# Results for crystals that contain selenium: band gaps

The table covers 7 crystals that contain selenium. Their band gaps were obtained from calculations with PBE in FLEUR. Structure relaxation was done separately, with rev-vdW-DF2, before these calculations. The mean atomic mass is not a result of the calculations. It follows from the formula. Band gaps calculated with PBE are usually smaller than measured ones.

| crystal | band gap (eV) | mean atomic mass (u) |
|---|---|---|
| HfNbTe2Se2 (P2/m) | 0.00 | 114.09 |
| Cr2PtTe4Se2 (P3m1) | 0.00 | 107.49 |
| PbSe (Cmcm) | 0.75 | 143.09 |
| GeSe (Cmcm) | 0.41 | 75.80 |
| SnSe2 (CdI2 type) | 0.38 | 92.22 |
| GeSe (rock salt) | 0.00 | 75.80 |
| SnSe (Cmcm) | 0.23 | 98.84 |

In this set, knowing the band gap gives no useful indication of the mean atomic mass.